### The effective hole mass and minimum direct gap of crystals of space group P-3m1 from calculation

The following table gives 12 crystals of space group P-3m1 together with their effective hole mass and minimum direct gap, as obtained from LDA (VWN) calculations run in FLEUR. Keep in mind that a different method, PBEsol, was used to relax the crystal structures before these calculations were done. The mean atomic mass in the table is not a calculated result. It follows directly from the chemical formula.

| crystal | hole mass (mₑ) | minimum direct gap (eV) | mean atomic mass (u) |
|---|---|---|---|
| MgAl2C2 | 0.62 | 2.98 | 20.5 |
| Mg3P2 | 0.29 | 1.68 | 27.0 |
| YGa2InO6 | 1.95 | 2.18 | 43.9 |
| CaZn2P2 | 0.21 | 0.92 | 46.6 |
| Cd2HgF6 | 2.72 | 1.68 | 59.9 |
| CaMg2Sb2 | 0.20 | 1.33 | 66.4 |
| La2SO2 | 1.51 | 3.06 | 68.4 |
| CsKBr2 | 1.34 | 3.99 | 83.0 |
| BaMg2Sb2 | 0.22 | 1.47 | 85.9 |
| In2AuCl3 | 0.55 | 1.13 | 88.8 |
| KTlBr2 | 0.98 | 2.93 | 100.8 |
| CaMg2Bi2 | 0.09 | 0.48 | 101.3 |

- Crystals with a larger minimum direct gap tend to have a larger effective hole mass as well, although the trend is not strict.
- Look at MgAl2C2 and Cd2HgF6 to see that the rule is not strict: MgAl2C2 has a larger minimum direct gap (2.98 eV against 1.68 eV), but a smaller effective hole mass (0.62 mₑ against 2.72 mₑ).
- Comparing CsKBr2 with YGa2InO6 gives another counterexample. The minimum direct gap of CsKBr2, at 3.99 eV, is larger than the 2.18 eV of YGa2InO6, whereas its effective hole mass, at 1.34 mₑ, is smaller than the 1.95 mₑ found for YGa2InO6.